Crystals of three elements compared by densities of states near the Fermi level

For 8 crystals of three elements, densities of states near the Fermi level were calculated with LDA in SIESTA 5.4.2 and are tabulated below. Geometries come from an earlier relaxation with PBEsol. The mean atomic mass is not a calculated result but follows from the formula.

| crystal | mean atomic mass (u) | DOS within 0.2 eV of the Fermi level (states/eV per atom) |
|---|---|---|
| BaTaTe3 (P6_3/mmc) | 140.2 | 0.4 |
| TaVCo4 (F-43m) | 77.9 | 1.8 |
| TaNb2C3 (P-3m1) | 67.1 | 0.3 |
| ZrCo2Sn (Heusler) | 82.0 | 0.7 |
| InNiAu (P6_3/mmc) | 123.5 | 0.4 |
| Ti2TaCu3 (P3m1) | 77.9 | 1.1 |
| Ti2AlN (P6_3/mmc) | 34.2 | 0.5 |
| Sc3RuC4 (Immm) | 35.5 | 0.4 |

Extremes of density of states near the Fermi level: TaVCo4 at 1.8 states/eV per atom and TaNb2C3 at 0.3 states/eV per atom. Here the density of states near the Fermi level does not follow the mean atomic mass in any evident way.